15 crystals of space group R-3c that contain oxygen were calculated with MACE-MPA-0 in MACE 0.3.16. The table gives their volume per atom and elastic constant C11.

```
crystal	volume per atom (Å³)	C11 (GPa)
Al2O3	8.7	446.9
GaBO3	9.0	392.4
Ni2O3	9.2	322.6
VBO3	9.4	345.2
Ga2O3	10.0	343.2
AlInO3	10.3	288.2
LaAlO3	11.2	335.6
TaCuO3	11.4	328.3
LiAsO3	11.7	91.2
YTiO3	11.8	226.6
TlBO3	12.1	195.7
LiZn3SbO6	12.1	220.4
In2O3	13.2	260.0
CuBiO3	14.3	147.8
Sr3CaPtO6	14.7	154.2
```

Of all entries, Sr3CaPtO6 reaches the largest volume per atom (14.7 Å³), while Al2O3 has the smallest (8.7 Å³). The volume per atom and the elastic constant C11 tend to move in opposite directions across the table. The trend breaks for In2O3 and LiAsO3. Although the volume per atom of In2O3 is larger, at 13.2 Å³ against 11.7 Å³, its elastic constant C11 of 260.0 GPa is higher than the 91.2 GPa of LiAsO3. Ga2O3 and Ni2O3 also go against the tendency. The volume per atom of Ga2O3 is larger, 10.0 Å³ compared with 9.2 Å³, while the elastic constant C11 of Ga2O3 is higher, 343.2 GPa compared with 322.6 GPa for Ni2O3. Replacing one element by its heavier group neighbours raises the volume per atom each time: Al2O3 8.7 Å³, Ga2O3 10.0 Å³, In2O3 13.2 Å³.